Computed longitudinal speed of sound, band gap, mean nearest-neighbour distance and shear modulus across a set of crystals that contain scandium

For each of 13 crystals that contain scandium, the following table gives the longitudinal speed of sound, band gap, mean nearest-neighbour distance and shear modulus as calculated with RPBE in SIESTA. With RPBE, calculated band gaps are usually smaller than the measured values.

| crystal | structure | longitudinal speed of sound (km/s) | band gap (eV) | mean nearest-neighbour distance (Å) | shear modulus (GPa) |
|---|---|---|---|---|---|
| Lu2Mg9Sc | P-3m1 | 4.2 | 0.0 | 3.24 | 15.3 |
| ScPt | CsCl type | 4.3 | 0.0 | 2.88 | 46.4 |
| ScCd | CsCl type | 4.4 | 0.0 | 3.10 | 33.9 |
| ScAg | CsCl type | 4.5 | 0.0 | 3.01 | 34.9 |
| ScGaCu2O4 | P-3m1 | 6.1 | 0.8 | 1.94 | 44.4 |
| ScInO3 | R32 | 6.6 | 2.6 | 2.14 | 62.5 |
| Y2ScInN4 | P2/m | 6.9 | 0.9 | 2.37 | 97.2 |
| LaSc3O6 | R3 | 7.0 | 4.2 | 2.12 | 65.9 |
| Sc3GaC | Pm-3m | 7.2 | 0.0 | 2.45 | 82.4 |
| Y2ScAlN4 | P2/m | 7.8 | 0.4 | 2.28 | 104.2 |
| Sc3InN4 | P4/mmm | 8.0 | 0.4 | 2.26 | 120.9 |
| Sc3AlO6 | R3 | 8.6 | 4.3 | 2.00 | 83.9 |
| ScAlO3 | R3c | 8.8 | 4.6 | 1.94 | 98.3 |

In most cases, a higher shear modulus goes together with a higher longitudinal speed of sound. One deviation concerns ScPt and ScAg, where the shear modulus is higher for ScPt (46.4 GPa, compared with 34.9 GPa for ScAg) but the longitudinal speed of sound of ScPt (4.3 km/s) is lower than that of ScAg (4.5 km/s).